VASP 6.6.1 calculations at the PBE level gave the maximum zone-centre phonon frequency without LO shift, minimum direct gap, minimum optical phonon frequency and density of the 15 crystals that contain oxygen listed here.

```
crystal,structure,"max. phonon at Γ, no LO shift (cm⁻¹)",minimum direct gap (eV),min. optical phonon at Γ (cm⁻¹),density (g/cm³)
CuRhO2,R-3m,654.6,0.99,129.77,6.826
TaNbAg2O6,R-3,863.2,1.61,-139.88,7.828
HfSnO3,cubic perovskite,565.5,1.79,-167.21,8.108
Na6IBrO2,P4/mmm,363.0,1.90,59.93,3.061
Ca2TiPbO6,Fm-3m,803.5,2.01,-233.35,5.344
ScGa2InO6,P-3m1,641.4,2.11,92.57,5.611
ZrSnPb2O6,Cm,677.2,2.30,33.74,8.121
CaSnO3,cubic perovskite,706.5,2.33,-138.36,5.107
BaCaHfTiO6,F-43m,804.9,2.43,-148.44,6.215
TiSnO4,Pmma,946.2,2.67,-122.39,2.355
Ca2ZrPbO6,Fm-3m,802.6,2.69,-233.55,5.380
RbTaO3,R3m,525.4,3.17,139.95,7.625
Li2O,Pn-3m,734.9,3.17,21.94,1.366
HfO2,rutile,777.5,3.90,94.09,9.191
CsLuS2O8,C2/m,1209.9,5.63,-53.31,3.706
```

No clear trend links maximum zone-centre phonon frequency without LO shift and density across these crystals. The density ranges from 1.366 g/cm³ for Li2O to 9.191 g/cm³ for HfO2. PBE usually gives volumes slightly larger than measured, and so densities slightly too low. Imaginary frequencies are listed as negative values. Any such value means the structure is not stable as given.